### Screening of crystals of three elements: mean nearest-neighbour distance and formation energy

For each of 6 crystals of three elements, the mean nearest-neighbour distance and formation energy given in the table were obtained from PBE calculations carried out with GPAW.

| crystal | structure | mean nearest-neighbour distance (Å) | formation energy (eV/atom) |
|---|---|---|---|
| Li2LuMg | Heusler | 3.053 | 0.102 |
| LiZn2Tl | I4/mmm | 2.945 | -0.020 |
| NiPdSi2 | P2_1/m | 2.354 | -0.491 |
| CsAuBr3 | C2/m | 2.800 | -0.996 |
| Ca2Si3B | R32 | 2.364 | -0.256 |
| ZrNbC | R3m | 2.219 | -0.582 |

In the majority of cases, the crystals of higher formation energy are also those of larger mean nearest-neighbour distance. An exception is NiPdSi2. Its formation energy (-0.491 eV/atom) is higher than that of CsAuBr3 (-0.996 eV/atom), yet its mean nearest-neighbour distance, 2.354 Å, is smaller than the 2.800 Å of CsAuBr3. The mean nearest-neighbour distance ranges from 2.219 Å for ZrNbC to 3.053 Å for Li2LuMg.